Poisson's ratio, elastic constant C11, maximum zone-centre phonon frequency without LO shift and elastic constant C33 computed for a set of crystals of space group R3m

The table below lists the Poisson's ratio, elastic constant C11, maximum zone-centre phonon frequency without LO shift and elastic constant C33 of 11 crystals of space group R3m, all calculated with PET-MAD-S 1.6 in UPET 0.3.1.

```
crystal	Poisson's ratio	C11 (GPa)	max. phonon at Γ, no LO shift (cm⁻¹)	C33 (GPa)
NaLaTeSe	0.238	69.84	163.2	44
Sr2ZnPt	0.305	65.72	180.1	47
ZnCdSe2	0.331	81.92	208.7	96
GaIn6As7	0.302	95.64	252.2	107
Ge5Pb3	0.348	51.61	275.7	68
AlGa4As2P3	0.242	140.35	445.4	151
InBSb2	0.273	78.53	541.3	136
ZrTi2Nb2N5	0.313	356.38	556.9	324
RuWC	0.329	447.83	559.7	604
Al3B2Sb3As2	0.254	114.51	605.3	170
VWCN	0.311	432.25	710.6	432
```

There is a rough trend in the table: a higher elastic constant C33 mostly comes with a higher maximum zone-centre phonon frequency without LO shift. For ZnCdSe2 and Ge5Pb3 the rule breaks down. The elastic constant C33 is 96 GPa for ZnCdSe2 and 68 GPa for Ge5Pb3, while the maximum zone-centre phonon frequency without LO shift is 208.7 cm⁻¹ for ZnCdSe2 and 275.7 cm⁻¹ for Ge5Pb3, so the maximum zone-centre phonon frequency without LO shift of ZnCdSe2 is lower. The highest maximum zone-centre phonon frequency without LO shift belongs to VWCN, with 710.6 cm⁻¹, and the lowest maximum zone-centre phonon frequency without LO shift to NaLaTeSe, with 163.2 cm⁻¹.

Calculations of this kind do not tell us whether all of these crystals can be made, and some of them exist only on paper.